Crystals that contain zinc: formation energy and volume per atom

In this experiment 9 crystals that contain zinc were calculated with SevenNet-l3i5 in SevenNet, and their formation energy and volume per atom are set out below. Mean atomic masses were obtained from the formulae rather than computed.

| crystal | structure | formation energy (eV/atom) | volume per atom (Å³) | mean atomic mass (u) |
|---|---|---|---|---|
| MgZn2CdS4 | P3m1 | -0.9022 | 22.4 | 49 |
| ZnCdSeS | P3m1 | -0.6807 | 24.8 | 72 |
| MgZn2CdO4 | Amm2 | -1.5826 | 14.1 | 41 |
| MgZnPt | Imma | -0.6695 | 16.6 | 95 |
| MgZnHg2Te4 | I-4 | -0.4180 | 34.4 | 125 |
| MgZn4O5 | P6_3mc | -1.6798 | 12.4 | 37 |
| ZnCu2GeTe4 | I-4 | -0.2037 | 28.0 | 97 |
| ZnSiO3 | Pmn2_1 | -2.0806 | 14.2 | 28 |
| Mg2ZnSiO5 | Cmme | -2.4197 | 10.8 | 25 |

The highest formation energy belongs to ZnCu2GeTe4 (-0.2037 eV/atom) and the lowest to Mg2ZnSiO5 (-2.4197 eV/atom). The mean atomic mass and the formation energy broadly go together: crystals whose mean atomic mass is higher mostly have a higher formation energy. An exception is MgZnHg2Te4: its mean atomic mass is higher than that of ZnCu2GeTe4 (125 u against 97 u), yet its formation energy is lower (-0.4180 eV/atom against -0.2037 eV/atom). The 4 crystals that contain oxygen have a mean formation energy of -1.9407 eV/atom, the remainder one of -0.5748 eV/atom.